### Crystals of space group Pmc2_1 and their band gaps

In this section we compare 8 crystals of space group Pmc2_1. With SCAN in VASP 6.6.1, we calculate their band gaps, which the table lists. The calculations use crystal structures that we relax beforehand with PBE. The mean atomic mass does not come from the calculations. It follows directly from the chemical formula.

```
crystal	mean atomic mass (u)	band gap (eV)
NiPdSi2	55.32	0.0
NiPtSi2	77.49	0.0
PdPtSi2	89.42	0.0
NiPtGe2	99.76	0.0
GaInN2	53.14	0.6
BiSbS3	85.38	1.4
GaAlN2	31.18	3.3
ZrSiO4	30.55	4.9
```

For the band gap, we find a mean of 0.0 eV among the 3 crystals that contain nickel and a mean of 2.0 eV among the others. Most crystals follow one pattern here: the larger the band gap, the lower the mean atomic mass. The trend breaks for BiSbS3 and NiPdSi2. Although the band gap of BiSbS3 is larger (1.4 eV, compared with 0.0 eV for NiPdSi2), the mean atomic mass of BiSbS3 is higher (85.38 u, compared with 55.32 u).